**Computed defect formation energy, gap between filled and empty levels and outward shift of the neighbours for oxygen vacancies in crystals that contain oxygen**

For 14 oxygen vacancies in crystals that contain oxygen, the defect formation energy, gap between filled and empty levels and outward shift of the neighbours come from calculations with r2SCAN+rVV10 in the unnamed code. The table collects them.

```
crystal,crystal structure,defect,defect formation energy (eV),gap between filled and empty levels (eV),mean outward shift of neighbours (Å)
NbVO5,Cm,"O vacancy (next to 1 Nb and 2 V), cell of 27 atoms",2.5,0.384,-0.02
ZrTi3O8,P2/m,"O vacancy (site 2 of 4), cell of 47 atoms",5.3,0.042,0.28
NiO2,P-3m1,"O vacancy, cell of 26 atoms",0.7,0.713,-0.01
BaO2,Pnma,"O vacancy (site 2 of 2), cell of 23 atoms",0.8,3.857,-0.31
Zr2HfTiO8,C222,"O vacancy (next to 1 Ti and 2 Zr), cell of 35 atoms",6.3,0.757,-0.02
CaSO4,Cmcm,"O vacancy (site 1 of 2), cell of 47 atoms",3.3,6.068,-0.16
Ba3SrMo4O16,P1,"O vacancy (site 2 of 16), cell of 23 atoms",5.3,1.567,0.05
BaSnP2O8,C2/m,"O vacancy (site 2 of 3), cell of 35 atoms",4.3,4.169,-0.25
ZrO2,P4_2/nmc,"O vacancy, cell of 23 atoms",6.4,1.329,-0.04
ZrTiPb2O6,P4mm,"O vacancy (next to 1 Zr), cell of 29 atoms",5.6,1.174,0.27
Na2O,antifluorite,"O vacancy, cell of 47 atoms",5.4,1.375,0.13
BaTi2PbO6,Imm2,"O vacancy (site 3 of 3), cell of 29 atoms",5.8,0.260,0.08
Lu3GaO6,R-3,"O vacancy (site 1 of 2), cell of 39 atoms",6.4,3.161,-0.07
YNbO4,C2/c,"O vacancy (3-fold site), cell of 23 atoms",6.6,1.084,-0.13
```

The outward shift of the neighbours and the gap between filled and empty levels tend to move in opposite directions. A larger outward shift of the neighbours usually comes with a smaller gap between filled and empty levels. The O vacancy in Na2O and the O vacancy in NbVO5 go against this. The O vacancy in Na2O has a larger outward shift of the neighbours (0.13 Å against −0.02 Å), yet its gap between filled and empty levels is larger (1.375 eV against 0.384 eV). The O vacancy in Ba3SrMo4O16 and the O vacancy in YNbO4 form one more exception. The outward shift of the neighbours is larger for the O vacancy in Ba3SrMo4O16 (0.05 Å) than for the O vacancy in YNbO4 (−0.13 Å). The gap between filled and empty levels, however, is larger for the O vacancy in Ba3SrMo4O16. It is 1.567 eV, compared with 1.084 eV for the O vacancy in YNbO4. At the top of the range in gap between filled and empty levels is the O vacancy in CaSO4, with 6.068 eV. At the bottom is the O vacancy in ZrTi3O8, with 0.042 eV. The 4 crystals that contain titanium have a mean gap between filled and empty levels of 0.558 eV. The others have a mean of 2.371 eV.

We consider neutral defects only. Their energies assume that atoms are exchanged with the pure elements.